This file holds electron affinity, surface energy, minimum direct gap and ionisation energy for 17 films that contain oxygen. The values come from PBEsol calculations run in VASP 6.6.1.

| crystal | crystal structure | film | electron affinity (eV) | surface energy (J/m²) | minimum direct gap (eV) | ionisation energy (eV) |
|---|---|---|---|---|---|---|
| SnSiO4(100) | P-42_1m | 4.5 Å | 5.375 | 0.585 | 2.608 | 8.0 |
| BiAsO4(001) | I4_1/a | 11.6 Å | 4.732 | 0.557 | 2.718 | 7.3 |
| NbGaO4(001) | C2/m | 18.9 Å | 3.609 | 0.676 | 3.580 | 7.0 |
| Al2O3(11-20) | R-3c | 7.2 Å | 3.742 | 2.134 | 3.226 | 7.0 |
| ZrZnO3(11-20) | R3c | 10.6 Å | 3.730 | 1.327 | 3.078 | 6.8 |
| SiGeO4(010) | Pc | 15.3 Å | 5.107 | 1.767 | 1.642 | 6.7 |
| In2O3(0001) | R-3c | 9.7 Å | 5.167 | 1.212 | 1.428 | 6.6 |
| MgGeO3(001) | C2/m | 18.7 Å | 3.834 | 0.692 | 2.655 | 6.4 |
| HfGeO4(101) | I4_1/a | 13.2 Å | 2.843 | 1.710 | 3.488 | 6.2 |
| MgZnO2(100) | Pmn2_1 | 4.9 Å | 3.453 | 1.278 | 2.256 | 5.7 |
| La2O3(001) | P-3m1 | 18.1 Å | 1.629 | 0.773 | 3.957 | 5.5 |
| HfTiO4(001) | P-42_1m | 12.3 Å | 2.738 | 1.893 | 2.619 | 5.4 |
| Ba2LaNbO6(010) | C2/m | 9.1 Å | 2.918 | 1.147 | 2.118 | 5.0 |
| Sc2O3(11-20) | P-3m1 | 10.1 Å | 1.820 | 1.614 | 3.086 | 4.9 |
| NaYSO(11-20) | P3m1 | 8.5 Å | 2.035 | 0.437 | 2.998 | 4.8 |
| ScTaO4(001) | P2_1 | 5.1 Å | 1.421 | 1.748 | 3.357 | 4.6 |
| Sr4As2O(100) | I4/mmm | 4.8 Å | 1.978 | 0.603 | 0.758 | 2.7 |

Among these crystals, the ionisation energy of SnSiO4(100) is highest, at 8.0 eV. The ionisation energy of Sr4As2O(100) is lowest, at 2.7 eV. The table shows a trend. Where the ionisation energy is higher, the electron affinity is mostly larger. One exception is NbGaO4(001). It has a higher ionisation energy than In2O3(0001) (7.0 eV against 6.6 eV), but its electron affinity is smaller (3.609 eV against 5.167 eV). La2O3(001) and NaYSO(11-20) are another exception. La2O3(001) has the higher ionisation energy (5.5 eV against 4.8 eV), but its electron affinity is smaller: 1.629 eV against 2.035 eV.